This table gives the minimum direct gaps of 13 crystals that contain niobium. The figures were calculated, using PBEsol within FLEUR MaX-R8.1. The crystal structures had been relaxed beforehand with a different method, r2SCAN. We include the mean atomic mass for comparison, but it is derived from the formula rather than from the calculations.

```
crystal           structure  mean atomic mass (u)  minimum direct gap (eV)
NbGaO4                 P2/c                    38                     3.21
TaNbBi2O8                P2                    68                     2.36
NbRhGe         half-Heusler                    89                     0.98
Na2TaNbO6             Fm-3m                    42                     1.92
YNbO4                 P-4m2                    41                     2.09
KNaNb2O6                R3m                    34                     2.32
YNbO4                  Cmmm                    41                     2.44
NaNbO3     cubic perovskite                    33                     2.39
NbO2                 I4_1/a                    42                     0.51
KSrZrNbO6             F-43m                    41                     2.32
NbFeSb         half-Heusler                    90                     1.19
LiNbO3     cubic perovskite                    30                     2.46
Li2TaNbO6             Fm-3m                    38                     1.96
```

The largest minimum direct gap in the table belongs to NbGaO4, at 3.21 eV, and the smallest to NbO2, at 0.51 eV. There is a tendency, rather than a strict rule, for a larger minimum direct gap to accompany a lower mean atomic mass. One case running against this is TaNbBi2O8, whose minimum direct gap (2.36 eV) exceeds that of Li2TaNbO6 (1.96 eV) while its mean atomic mass (68 u) is higher than that of Li2TaNbO6 (38 u).